Crystals that contain copper, calculated density of states near the Fermi level and degree of spin polarisation near the Fermi level

In the table below, 12 crystals that contain copper are listed together with their density of states near the Fermi level and degree of spin polarisation near the Fermi level, which were calculated with PBE using GPAW 26.7.0. All calculations were performed on structures previously relaxed with PBEsol.

| crystal | DOS within 0.2 eV of the Fermi level (states/eV per atom) | degree of spin polarisation (%) |
|---|---|---|
| Al5CoCu3 (P2/m) | 0.438 | 14 |
| MnCu2SnS4 (I-42m) | 0.146 | 21 |
| FeCo3Cu3W (P-4m2) | 0.958 | 35 |
| TiCo3Cu4 (P3m1) | 0.663 | 38 |
| AlCo3Cu4 (P3m1) | 0.573 | 43 |
| Co3Cu4Pt (P3m1) | 0.600 | 45 |
| AlFeCu3Pd3 (P-4m2) | 0.585 | 60 |
| CoCuPt (P3m1) | 0.915 | 62 |
| CoNiCu (P3m1) | 1.037 | 67 |
| NiCuPt (half-Heusler) | 1.437 | 75 |
| MnCu2PbS4 (I-42m) | 0.338 | 75 |
| CuSnF6 (R-3) | 0.511 | 100 |

The degree of spin polarisation near the Fermi level ranges from 14 % for Al5CoCu3 to 100 % for CuSnF6. No consistent connection is found between the density of states near the Fermi level and the degree of spin polarisation near the Fermi level of the crystals listed. A mean degree of spin polarisation near the Fermi level of 43 % is found for the 7 crystals that contain cobalt, compared with 66 % for the rest.